### Calculated minimum direct gaps of crystals of space group Amm2 that contain arsenic

For this exercise I calculated the minimum direct gaps of 7 crystals of space group Amm2 that contain arsenic with G0W0@PBE, running VASP 6.6.1, and collected the results in the table below. All calculations start from structures relaxed with another method, PBEsol. Only the mean atomic mass is not a calculated result here. The formula determines it.

| crystal | mean atomic mass (u) | minimum direct gap (eV) |
|---|---|---|
| Al4AsP3 | 34.47 | 2.15 |
| Al2Ga2AsP3 | 45.16 | 2.10 |
| Ga4AsP3 | 55.84 | 2.07 |
| Al3InAs4 | 61.93 | 1.84 |
| Ga3AlAs4 | 66.98 | 1.41 |
| Al3InSb2As2 | 73.64 | 0.92 |
| In4AsP3 | 78.39 | 0.84 |

No crystal in the table has a minimum direct gap above that of Al4AsP3 (2.15 eV) or below that of In4AsP3 (0.84 eV). Without a single exception, the crystal that ranks higher in minimum direct gap ranks lower in mean atomic mass. The 3 crystals that contain indium have a mean minimum direct gap of 1.20 eV. For the others the mean is 1.93 eV.